Using r2SCAN calculations run in VASP, the formation energy, minimum direct gap and mean nearest-neighbour distance were determined for 13 crystals that contain oxygen. The results are shown below.

```
crystal     structure  formation energy (eV/atom)  minimum direct gap (eV)  mean nearest-neighbour distance (Å)
Sc2ZnGeO6       P-6m2                      −2.681                    0.542                               1.9262
ScTaCd2O6      P4/mmm                      −2.346                    0.626                               2.0988
WTeO6            P2/m                      −1.615                    1.687                               1.8937
BaMgHfTiO6      F-43m                      −3.180                    2.223                               2.1432
Sc2AlBiO6       P-6m2                      −2.786                    2.331                               2.0385
Li8SnPbO8        Amm2                      −1.932                    2.353                               1.9470
LiZr2AlO6        Pmm2                      −3.098                    2.871                               1.9723
La2AlBiO6       P-6m2                      −2.926                    3.092                               2.1458
Ta2ZnO6      P4_2/mnm                      −2.812                    3.392                               1.9959
Na2ZnSiO4          Pc                      −2.382                    4.085                               1.8340
LaNbO4           C2/c                      −3.491                    4.364                               1.9738
YAlO3            Imma                      −3.680                    4.949                               1.9558
CaHf2O5          Cmcm                      −3.760                    5.387                               2.0458
```

Of the crystals listed, CaHf2O5 has the largest minimum direct gap (5.387 eV), while the smallest minimum direct gap belongs to Sc2ZnGeO6 (0.542 eV). On the whole, the minimum direct gap runs against the formation energy, with crystals of higher formation energy mostly showing a smaller minimum direct gap. The trend does not hold for every pair. For Na2ZnSiO4 the formation energy is −2.382 eV/atom, higher than the −3.180 eV/atom of BaMgHfTiO6, but the minimum direct gap of Na2ZnSiO4 is 4.085 eV, which is larger than the 2.223 eV found for BaMgHfTiO6. For ScTaCd2O6 and Na2ZnSiO4, the formation energy takes almost the same value (−2.346 eV/atom and −2.382 eV/atom), whereas the minimum direct gap clearly does not (0.626 eV and 4.085 eV).